Mean nearest-neighbour distance, band gap and energy above the bulk for a set of sheets that contain zirconium

Here we consider 9 sheets that contain zirconium and report their mean nearest-neighbour distance, band gap and energy above the bulk, which were calculated at the r2SCAN+rVV10 level with VASP.

```
crystal             form  mean nearest-neighbour distance (Å)  band gap (eV)  energy above the bulk (J/m²)
ZrSiTe          2 layers                                2.784           0.00                         0.433
ZrMoTe2Se2  single layer                                2.664           0.00                         0.343
ZrHfTe2S2   single layer                                2.654           0.00                         0.301
ZrSnSe4         4 layers                                2.690           0.00                         0.299
ZrS2        single layer                                2.567           1.53                         0.287
Zr2HfSnSe8  single layer                                2.668           0.49                         0.275
ZrIN            2 layers                                2.456           0.99                         0.274
ZrNCl       single layer                                2.338           2.20                         0.242
ZrI2        single layer                                2.938           0.54                         0.233
```

In terms of energy above the bulk, the table spans from ZrI2, at 0.233 J/m², up to ZrSiTe, at 0.433 J/m². The energy above the bulk and the band gap broadly move in opposite directions: where the energy above the bulk is higher, the band gap is usually smaller. Among the departures from this tendency is ZrS2. Its energy above the bulk of 0.287 J/m² exceeds the 0.233 J/m² of ZrI2, whereas its band gap (1.53 eV) is larger than the 0.54 eV found for ZrI2. For the 3 entries that contain tellurium, the mean energy above the bulk comes to 0.359 J/m². The other entries average 0.268 J/m².